Here we list 16 crystals that contain oxygen together with their band gaps. The values are results of PBEsol calculations that we run in FLEUR. The crystal structures used here are relaxed beforehand with r2SCAN. The mean atomic mass needs no calculation, since the formula fixes it. In most cases, the band gaps from PBEsol come out smaller than measured.

```
crystal,structure,band gap (eV),mean atomic mass (u)
CuBiO2,Immm,0.606,76
IrO2,Pa-3,0.000,75
HfO2,rutile,3.919,70
ZrHf2O6,Immm,3.444,60
LaTiSO2,P4/mmm,0.000,50
Sr2HfTiO6,Fm-3m,2.497,50
LaNbO4,P-4m2,1.337,49
HfTiO4,Pmmm,1.891,48
ZrSnO4,I4_1/a,3.250,46
Nb3VO8,Cmmm,0.000,38
Ga2O3,Pbcn,2.438,37
GeO2,Pbcn,2.073,35
NbVO4,Cmmm,0.000,35
ZrTiO4,R-3m,1.514,34
Li3Fe3NiO8,R-3m,0.000,25
Li2O,antifluorite,4.888,10
```

A mean band gap of 2.938 eV holds for the 4 crystals that contain hafnium, against 1.342 eV for the remaining ones. Across the table, mean atomic mass and band gap vary without a clear pattern between them.